# Results for crystals that contain molybdenum: density of states near the Fermi level, density and mean nearest-neighbour distance

The table below lists the density of states near the Fermi level, density and mean nearest-neighbour distance of 8 crystals that contain molybdenum, which I calculated with r2SCAN in VASP 6.6.1. The column with the mean atomic mass needs no calculation, since the formula already fixes it.

| crystal | structure | DOS within 0.2 eV of the Fermi level (states/eV per atom) | density (g/cm³) | mean nearest-neighbour distance (Å) | mean atomic mass (u) |
|---|---|---|---|---|---|
| AlW3Mo4 | P2 | 0.511 | 12.757 | 2.7013 | 120.3 |
| AlWMo | I4mm | 0.740 | 10.944 | 2.6869 | 102.3 |
| TaWMo2N4 | Pmm2 | 0.451 | 12.305 | 2.1714 | 76.6 |
| MoP | I4_1md | 0.563 | 7.289 | 2.4523 | 63.5 |
| Zr2MoN3 | P-3m1 | 0.497 | 7.779 | 2.2381 | 53.4 |
| Zr4MoC5 | R-3m | 0.216 | 6.947 | 2.3053 | 52.1 |
| VMo2Si5Ge | Cm | 0.324 | 6.275 | 2.5650 | 50.7 |
| TiNb2MoN4 | P3m1 | 0.371 | 7.722 | 2.1776 | 48.2 |

As a rough rule, the higher the density, the higher the mean atomic mass, with some exceptions. Not every pair fits. For TiNb2MoN4 and Zr4MoC5 the density is 7.722 g/cm³ and 6.947 g/cm³, the mean atomic mass 48.2 u and 52.1 u, so TiNb2MoN4 has the lower mean atomic mass in spite of its higher density.

The heavier atoms of Zr4MoC5 would suggest a higher density, but they occupy more room (12.451 Å³ per atom against 10.367 Å³ for TiNb2MoN4). That is what makes Zr4MoC5 the less dense of the two. Of the crystals in the table, AlW3Mo4 has the highest density (12.757 g/cm³) and VMo2Si5Ge the lowest (6.275 g/cm³).